# Computed work function, mean nearest-neighbour distance and surface energy: films that contain tin

The work function, mean nearest-neighbour distance and surface energy shown here for 7 films that contain tin are calculated values. The unnamed code was used, with r2SCAN as the method.

```
crystal          crystal structure    film  work function (eV)  mean nearest-neighbour distance (Å)  surface energy (J/m²)
Si2GeSnC2(100)               I-4m2   5.2 Å               5.073                                2.014                   1.56
IrSnSe(010)                 P2_1/c   9.5 Å               4.571                                2.477                   1.18
Cu3AuSn4(10-10)              P-3m1   3.6 Å               4.455                                2.583                   0.65
Ti3Sn(10-11)              P6_3/mmc   6.9 Å               3.483                                2.706                   1.98
ScAuSn(110)           half-Heusler  16.1 Å               4.115                                2.767                   1.45
AuSn(10-10)              NiAs type  15.0 Å               4.309                                2.812                   0.61
InSn(010)                     Cmme   9.3 Å               4.100                                3.191                   0.40
```

The largest mean nearest-neighbour distance in the table is found for InSn(010) (3.191 Å), the smallest for Si2GeSnC2(100) (2.014 Å). Crystals with a larger work function tend to have a smaller mean nearest-neighbour distance. An exception is found for AuSn(10-10) and Ti3Sn(10-11): the work function of AuSn(10-10) is larger (4.309 eV against 3.483 eV), yet its mean nearest-neighbour distance is larger (2.812 Å against 2.706 Å).